### Electron affinity and band gap of films with (110) faces

We calculate the electron affinity and band gap of 9 films with (110) faces with r2SCAN+D3(BJ) in the unnamed plane-wave code, and the following table reports the results.

```
crystal	crystal structure	film	electron affinity (eV)	band gap (eV)
BeSnP2(110)	I-42d	3.8 Å	4.36	1.290
CdF2(110)	fluorite	21.0 Å	4.05	3.588
GaN(110)	–	10 Å, Ga at the surface	3.98	1.968
MgHgTe2(110)	I-42d	9.1 Å	3.75	1.864
SiO2(110)	rutile	8.9 Å	3.60	4.472
SrCaSbI(110)	P4/mmm	16.5 Å	2.97	0.585
LiZnP(110)	half-Heusler	10.2 Å	2.81	1.388
HfO2(110)	P2_1/c	3.6 Å	2.21	4.531
ScGa2N3(110)	–	10 Å, Sc at the surface	1.80	1.458
```

In this table the band gap and the electron affinity show no clear relation. A near match in band gap between SiO2(110) (4.472 eV) and HfO2(110) (4.531 eV) does not carry over to the electron affinity, which is 3.60 eV for the one and 2.21 eV for the other.